# Defect formation energy and gap between filled and empty levels across point defects in crystals that contain oxygen

This page collects the calculated defect formation energy and gap between filled and empty levels of 17 point defects in crystals that contain oxygen, obtained with PBE in GPAW.

| crystal | crystal structure | defect | defect formation energy (eV) | gap between filled and empty levels (eV) |
|---|---|---|---|---|
| SiO2 | Pna2_1 | O vacancy (site 2 of 2), cell of 23 atoms | 0.90 | 5.54 |
| Mg2SiGeO6 | Cm | O vacancy (next to 1 Ge and 2 Mg), cell of 29 atoms | 3.52 | 3.42 |
| Sr2CaO3 | P-3m1 | Ca-on-Sr antisite, −2.4% biaxial strain in the (0001) plane, cell of 24 atoms | -0.44 | 3.37 |
| Al3InO6 | R3 | O vacancy (4-fold site), cell of 39 atoms | 4.49 | 2.56 |
| HfTi3O8 | Immm | Hf-on-Ti antisite (site 2 of 2), cell of 36 atoms | -1.00 | 2.06 |
| HfTi2GeO8 | P2/m | Ge-on-Ti antisite, cell of 24 atoms | 4.44 | 1.74 |
| ScAl3O6 | Cm | O vacancy (next to 2 Al and 1 Sc), cell of 29 atoms | 6.08 | 1.69 |
| Bi2SeO2 | I4/mmm | O vacancy, cell of 24 atoms | 3.16 | 0.61 |
| Hf3TiO8 | I-42m | O vacancy (4-fold site), cell of 23 atoms | 5.55 | 0.52 |
| MgZnGeO4 | I2_12_12_1 | Ge vacancy, cell of 27 atoms | 10.98 | 0.46 |
| TiGeO4 | Cmmm | O vacancy (next to 2 Ge and 1 Ti), cell of 23 atoms | 4.00 | 0.44 |
| YClO | P4/nmm | Cl vacancy, cell of 23 atoms | 3.96 | 0.33 |
| MgO | P6_3/mmc | Mg interstitial, cell of 33 atoms | 11.39 | 0.00 |
| BaCa2PbO | P4/mmm | Pb vacancy, cell of 29 atoms | 2.36 | 0.00 |
| KNaSb2O6 | R3 | K interstitial, cell of 31 atoms | -0.19 | 0.00 |
| MnCO3 | R-3c | C vacancy, cell of 39 atoms | 3.34 | 0.00 |
| V2Mn2O7 | C2/m | O vacancy (4-fold site), cell of 32 atoms | 4.13 | 0.00 |

Of all entries, the Mg interstitial in MgO has the highest defect formation energy (11.39 eV) and the Hf-on-Ti antisite in HfTi3O8 the lowest defect formation energy (-1.00 eV). No clear trend connects defect formation energy with gap between filled and empty levels in this table. The 3 crystals that contain magnesium have a mean defect formation energy of 8.63 eV, the others one of 2.91 eV. All defects are neutral. Their energies refer to atoms exchanged with the pure elements.